Fermi velocity and volume per atom of crystals that contain gallium

Take 6 crystals that contain gallium. Their Fermi velocity and volume per atom, as listed below, were obtained from r2SCAN calculations in VASP 6.6.1. The mean atomic mass is the exception among the columns. It follows from the formula alone.

| crystal | mean Fermi velocity (×10⁵ m/s) | mean atomic mass (u) | volume per atom (Å³) |
|---|---|---|---|
| GaTlTeSe (P4mm) | 7.053 | 120 | 27.73 |
| GaAuSi (half-Heusler) | 10.856 | 98 | 18.19 |
| GaGePbH (P3m1) | 5.753 | 88 | 19.22 |
| GaAlSb2 (C222) | 10.855 | 85 | 23.49 |
| VGa2 (P6/mmm) | 2.780 | 63 | 14.31 |
| Li2GaPd (F-43m) | 9.038 | 48 | 13.76 |

In the table, GaTlTeSe has the largest volume per atom. That value is 27.73 Å³. At the other end sits Li2GaPd, with 13.76 Å³. Now compare the mean atomic mass with the volume per atom. Crystals whose mean atomic mass is higher mostly have a larger volume per atom too. This is a tendency, not a strict rule. GaAuSi and GaAlSb2 break the pattern. The mean atomic mass of GaAuSi is higher: 98 u against 85 u. But its volume per atom is smaller: 18.19 Å³ against 23.49 Å³.